Ionisation energy, electron affinity and surface energy of films with (11-20) faces that contain carbon

For 8 films with (11-20) faces that contain carbon, the table gives the ionisation energy, electron affinity and surface energy as calculated with PBE in VASP 6.6.1.

```
crystal         crystal structure   film  ionisation energy (eV)  electron affinity (eV)  surface energy (J/m²)
GePb4C3(11-20)               P3m1  3.9 Å                    4.70                   4.041                  0.507
TiSiC2(11-20)                P3m1  8.0 Å                    4.40                   3.619                  1.925
VSiC2(11-20)                 P3m1  7.8 Å                    4.39                   4.364                  2.164
Si3PbC4(11-20)               P3m1  6.5 Å                    4.36                   4.004                  0.963
GeSn3C2(11-20)               P3m1  7.6 Å                    4.40                   4.094                  0.710
Ga2CS(11-20)                  R3m  3.5 Å                    5.42                   3.901                  0.703
Al4SiC2(11-20)               R-3m  7.1 Å                    4.14                   3.849                  1.117
In2CO(11-20)                 P3m1  3.7 Å                    5.14                   4.787                  0.707
```

At the top of the range of surface energy is VSiC2(11-20) with 2.164 J/m². At the bottom is GePb4C3(11-20) with 0.507 J/m². On the whole, the surface energy is lower where the ionisation energy is higher.

TiSiC2(11-20) goes against this tendency. Its ionisation energy is higher than that of Si3PbC4(11-20) (4.40 eV against 4.36 eV), yet its surface energy, 1.925 J/m², is higher than the 0.963 J/m² of Si3PbC4(11-20). For the 4 crystals that contain silicon, the surface energy averages 1.542 J/m². The other crystals average 0.657 J/m².